**Calculated values of densities of states near the Fermi level across crystals of space group Pmc2_1**

Using PBE as implemented in SIESTA, we computed the densities of states near the Fermi level of 7 crystals of space group Pmc2_1. The table below summarizes these values. All structures had previously been relaxed with PBEsol, a different method from the one used for the properties. The mean atomic mass is included for reference and is obtained from the formula alone, not from the calculations.

```
crystal   DOS within 0.2 eV of the Fermi level (states/eV per atom)  mean atomic mass (u)
HfTiSi2                                                         0.3                    71
ScTaSiGe                                                        0.2                    82
ScWSiGe                                                         0.6                    82
CoCuSi2                                                         0.3                    45
Fe2TeC                                                          0.8                    63
ScNbSiGe                                                        0.3                    60
ScVSiGe                                                         0.4                    49
```

Across these crystals, knowing the mean atomic mass says little about the density of states near the Fermi level. The highest density of states near the Fermi level in the table belongs to Fe2TeC (0.8 states/eV per atom), and the lowest belongs to ScTaSiGe (0.2 states/eV per atom). Going down the group in the series ScVSiGe 0.4 states/eV per atom, ScNbSiGe 0.3 states/eV per atom, ScTaSiGe 0.2 states/eV per atom, each replacement lowers the density of states near the Fermi level.